Results for crystals of three elements: band gap and effective hole mass

Below are 9 crystals of three elements. For each, the band gap and effective hole mass were calculated with WC, using GPAW.

| crystal | structure | band gap (eV) | hole mass (mₑ) |
|---|---|---|---|
| KSnAs | P6_3mc | 0.398 | 0.31 |
| RuTeSe | Pmn2_1 | 0.473 | 0.50 |
| YAlN2 | R-3m | 0.634 | 0.45 |
| MgBeC | half-Heusler | 0.885 | 0.41 |
| Mg3AsP | Pmm2 | 1.172 | 0.55 |
| GaInO3 | P6_3/mmc | 1.368 | 1.53 |
| YGaN2 | R-3m | 1.493 | 0.68 |
| TaCu3S4 | P-43m | 1.884 | 0.77 |
| Cd2HgF6 | P-3m1 | 1.945 | 2.78 |

Of all entries, Cd2HgF6 has the largest band gap (1.945 eV). At the other end stands KSnAs, with 0.398 eV. On the whole, the band gap is larger where the effective hole mass is larger. This is a tendency, not a law. Compare RuTeSe and MgBeC. The effective hole mass of RuTeSe is larger, at 0.50 mₑ against 0.41 mₑ. Yet its band gap is smaller: 0.473 eV against 0.885 eV.